Calculated surface energy, minimum direct gap and electron affinity for films that contain gallium

Calculated values only: surface energy, minimum direct gap and electron affinity of 11 films that contain gallium, obtained with GPAW at the PBEsol level.

```
crystal            crystal structure    film  surface energy (J/m²)  minimum direct gap (eV)  electron affinity (eV)
AlGaAg2As2I2(100)                 C2   9.2 Å                  0.465                    0.843                   4.289
AlGaInP3(11-20)                 P3m1   5.9 Å                  0.890                    0.609                   4.928
AlGaInAs3(11-20)                P3m1  10.3 Å                  0.638                    1.078                   4.303
GaCuS2(110)                    I-42d   9.4 Å                  0.544                    1.340                   4.083
AlGa2InS6(010)                    Cm   7.4 Å                  0.522                    0.706                   4.676
GaIn3Te4(100)                  I-42m   8.3 Å                  0.204                    0.558                   4.562
GaAuTe2(11-20)                   R3m   4.4 Å                  0.138                    1.483                   3.911
Ga3SbAs2(100)                   Imm2   8.3 Å                  0.608                    0.986                   4.024
Ga3Sb2As(100)                   Imm2   8.4 Å                  0.575                    0.855                   4.001
GaCuSe2(110)                   I-42d   3.9 Å                  0.373                    1.891                   3.734
GaCu2BSe4(100)                   I-4  10.8 Å                  0.888                    0.400                   5.101
```

The electron affinity ranges from 3.734 eV for GaCuSe2(110) to 5.101 eV for GaCu2BSe4(100). Sorting by minimum direct gap puts the crystals roughly, but not strictly, in order of falling electron affinity. Compare AlGaInAs3(11-20) with Ga3Sb2As(100). The minimum direct gap of AlGaInAs3(11-20) is 1.078 eV, that of Ga3Sb2As(100) 0.855 eV, and yet the electron affinity of AlGaInAs3(11-20) (4.303 eV) is larger than that of Ga3Sb2As(100) (4.001 eV). The 4 crystals that contain indium have a mean electron affinity of 4.617 eV. The others average 4.163 eV.